Calculated defect formation energy, maximum shift of a host atom and outward shift of the neighbours of point defects in crystals that contain arsenic

The calculations used PBE in VASP and cover 12 point defects in crystals that contain arsenic. For each, the table gives the defect formation energy, maximum shift of a host atom and outward shift of the neighbours.

| crystal | crystal structure | defect | defect formation energy (eV) | max. shift of a host atom (Å) | mean outward shift of neighbours (Å) |
|---|---|---|---|---|---|
| Al6SbAs4P | P3m1 | As vacancy (site 3 of 4), cell of 47 atoms | 3.8 | 0.621 | -0.266 |
| Ga3As2P | P3m1 | As vacancy (site 1 of 4), cell of 35 atoms | 2.9 | 0.383 | -0.243 |
| Ga3SbAs2 | Imm2 | As-on-Sb antisite, cell of 30 atoms | -0.4 | 0.136 | -0.130 |
| Al4GaAsP4 | Cm | Al vacancy (site 4 of 4), cell of 29 atoms | 4.8 | 0.193 | -0.077 |
| AlGa3As2P2 | R3m | P vacancy (site 2 of 2), cell of 31 atoms | 3.0 | 0.286 | -0.075 |
| Al4As3P | Cm | P-on-As antisite (site 2 of 4), cell of 32 atoms | -0.2 | 0.071 | -0.064 |
| Ag3AsS4 | P-43m | As-on-S antisite, cell of 32 atoms | 1.0 | 0.073 | -0.040 |
| RuSbAs | Pmn2_1 | As vacancy, −1% biaxial strain in the (010) plane, cell of 23 atoms | 3.3 | 0.261 | -0.001 |
| Al3Ga2As2P3 | Imm2 | Ga-on-As antisite, cell of 30 atoms | 2.9 | 0.130 | 0.036 |
| In2AsP | P-4m2 | In-on-As antisite, cell of 32 atoms | 2.3 | 0.180 | 0.117 |
| Ga2In3Sb2As3 | R3m | In-on-Ga antisite (next to 1 As and 3 Sb), cell of 30 atoms | 0.2 | 0.142 | 0.134 |
| Al6GaAs7 | R3m | As-on-Al antisite (site 3 of 6), cell of 42 atoms | 2.2 | 0.141 | 0.137 |

A larger maximum shift of a host atom generally goes with a higher defect formation energy, although not in every case. A departure from this pattern appears for the As vacancy in Ga3As2P and the Al vacancy in Al4GaAsP4. The maximum shift of a host atom is larger for the As vacancy in Ga3As2P (0.383 Å) than for the Al vacancy in Al4GaAsP4 (0.193 Å), yet the defect formation energy is lower for the As vacancy in Ga3As2P (2.9 eV) than for the Al vacancy in Al4GaAsP4 (4.8 eV). The same kind of deviation occurs for the In-on-Ga antisite in Ga2In3Sb2As3 and the Ga-on-As antisite in Al3Ga2As2P3. The In-on-Ga antisite in Ga2In3Sb2As3 shows the larger maximum shift of a host atom of the two, 0.142 Å compared with 0.130 Å. Its defect formation energy is still lower than that of the Ga-on-As antisite in Al3Ga2As2P3, 0.2 eV compared with 2.9 eV. Averaged over the 7 crystals that contain phosphorus, the defect formation energy is 2.8 eV, against 1.3 eV for the rest. The highest defect formation energy in the table belongs to the Al vacancy in Al4GaAsP4, at 4.8 eV, and the lowest defect formation energy to the As-on-Sb antisite in Ga3SbAs2, at -0.4 eV. The defects considered are neutral. Defect energies are given for atoms exchanged with the pure elements.